Crystals of four elements, with calculated formation energy and band gap on the k-point mesh

For 14 crystals of four elements we calculated the formation energy and band gap on the k-point mesh with PBE+U, using VASP 6.6.1, and collected the results in the table below. Zero stands for any gap under 0.1 eV.

<table>
<tr><th>crystal</th><th>structure</th><th>formation energy (eV/atom)</th><th>gap on the k-point mesh (eV)</th></tr>
<tr><td>EuBClF4</td><td>Pmn2_1</td><td>-3.38</td><td>4.0</td></tr>
<tr><td>KFeW2O8</td><td>P-3m1</td><td>-2.08</td><td>2.8</td></tr>
<tr><td>MnCoSi2O6</td><td>C2/c</td><td>-2.62</td><td>2.7</td></tr>
<tr><td>Ta2Cd2NiO8</td><td>C2/c</td><td>-2.41</td><td>2.7</td></tr>
<tr><td>Rb2CoNi3F10</td><td>P-1</td><td>-2.48</td><td>2.5</td></tr>
<tr><td>Na2Li4V2O7</td><td>C2</td><td>-2.21</td><td>1.8</td></tr>
<tr><td>Pr2MnRhO6</td><td>P2_1/c</td><td>-2.71</td><td>0.4</td></tr>
<tr><td>MnPb2O3F</td><td>P4/nmm</td><td>-1.86</td><td>0.0</td></tr>
<tr><td>BaYMn2O6</td><td>C2/m</td><td>-2.72</td><td>0.0</td></tr>
<tr><td>Eu2ZnGa6Pb4</td><td>I4/mmm</td><td>-0.22</td><td>0.0</td></tr>
<tr><td>Sr4MnIrO8</td><td>P4/mmm</td><td>-2.53</td><td>0.0</td></tr>
<tr><td>Gd2DyNi7C2</td><td>P6_3/mmc</td><td>-0.23</td><td>0.0</td></tr>
<tr><td>Ba3Mn2WO9</td><td>P6_3/mmc</td><td>-2.63</td><td>0.0</td></tr>
<tr><td>Sr5Cr2SbO10</td><td>I4/mmm</td><td>-2.66</td><td>0.0</td></tr>
</table>

The formation energy ranges from -3.38 eV/atom for EuBClF4 to -0.22 eV/atom for Eu2ZnGa6Pb4. Sorting by band gap on the k-point mesh does not put the crystals in any recognisable order of formation energy. Of the crystals in the table, 10 contain oxygen. Their formation energy averages -2.44 eV/atom, while the other crystals average -1.58 eV/atom.